## Calculated densities of states near the Fermi level of crystals of space group Pmc2_1

For 9 crystals of space group Pmc2_1, the table gives the densities of states near the Fermi level as PBE calculations in VASP yield them. The structures we use had previously been relaxed with a different method, PBEsol. We derive the mean atomic mass from the formula rather than from the calculations.

```
crystal   mean atomic mass (u)  DOS within 0.2 eV of the Fermi level (states/eV per atom)
ScTaSiGe                 81.66                                                      0.237
CoPtSiGe                 88.68                                                      0.242
PdPtSiSn                112.07                                                      0.243
ScNbSiGe                 59.64                                                      0.255
NiPtGe2                  99.76                                                      0.277
Ni2SiGe                  54.53                                                      0.283
HfPdSi2                  85.27                                                      0.358
ScVSiGe                  49.15                                                      0.401
VPdPtSi                  95.13                                                      0.815
```

Of all entries, VPdPtSi shows the highest density of states near the Fermi level (0.815 states/eV per atom), while ScTaSiGe shows the lowest (0.237 states/eV per atom). Knowing the mean atomic mass of a crystal here tells little about its density of states near the Fermi level. Of the crystals in the table, 6 contain germanium. Their mean density of states near the Fermi level is 0.282 states/eV per atom, against 0.472 states/eV per atom for the remainder.